## Table: effective electron mass, effective hole mass and band gap, crystals of two elements

Calculated effective electron mass, effective hole mass and band gap for 12 crystals of two elements (GLLB-SC, GPAW 26.7.0). Geometries: taken from a prior relaxation with r2SCAN+rVV10. The mean atomic mass needs no calculation beyond the formula.

| crystal | structure | mean atomic mass (u) | electron mass (mₑ) | hole mass (mₑ) | band gap (eV) |
|---|---|---|---|---|---|
| AlN | P6_3/mmc | 20.5 | 0.344 | 2.38 | 4.16 |
| PbO | Pbcm | 111.6 | 0.374 | 5.88 | 3.85 |
| Se2C | Pa-3 | 56.7 | 1.843 | 1.26 | 3.63 |
| MoO3 | Pnma | 36.0 | 1.190 | 1.70 | 3.58 |
| SnO | Pmn2_1 | 67.4 | 0.361 | 0.82 | 2.55 |
| B2Se3 | R-3c | 51.7 | 0.391 | 0.46 | 1.90 |
| GeO | P4/nmm | 44.3 | 0.325 | 1.84 | 1.56 |
| MoS2 | R3m | 53.4 | 0.660 | 0.73 | 1.37 |
| PbTe | Cmcm | 167.4 | 0.212 | 0.20 | 1.32 |
| SnSe | Pnma | 98.8 | 0.224 | 0.35 | 1.25 |
| PbS | P6_3mc | 119.6 | 0.245 | 0.51 | 1.07 |
| B2Te3 | R-3c | 80.9 | 0.242 | 0.35 | 0.80 |

Range of band gap: from 0.80 eV for B2Te3 up to 4.16 eV for AlN. Most crystals with a larger effective hole mass have a larger band gap too, but the trend is not strict. Against the trend, GeO has a band gap of 1.56 eV, smaller than the 3.63 eV of Se2C, even though its effective hole mass of 1.84 mₑ is larger than the 1.26 mₑ of Se2C. MoS2 and B2Se3 likewise break the pattern. Although the effective hole mass of MoS2 is larger (0.73 mₑ against 0.46 mₑ), its band gap is smaller (1.37 eV against 1.90 eV).